## Crystals of space group P6_3mc that contain carbon: calculated band gaps

For 8 crystals of space group P6_3mc that contain carbon, the band gaps were calculated in FLEUR MaX-R8.1 at the PBE level and are listed below. Relaxation of the crystal structures had been carried out with PBEsol beforehand. No calculation is behind the mean atomic mass. It is fixed by the formula.

\begin{tabular}{lrr}
\hline
crystal & band gap (eV) & mean atomic mass (u) \\
\hline
Ge3C & 0.000 & 57.5 \\
VBC2 & 0.000 & 21.4 \\
WC & 0.000 & 97.9 \\
TaBC2 & 0.000 & 53.9 \\
NbAlC2 & 0.279 & 36.0 \\
VGaC2 & 0.348 & 36.2 \\
NbInC2 & 0.436 & 57.9 \\
TaGaC2 & 0.604 & 68.7 \\
\hline
\end{tabular}

In this set, knowing the band gap of a crystal says little about its mean atomic mass.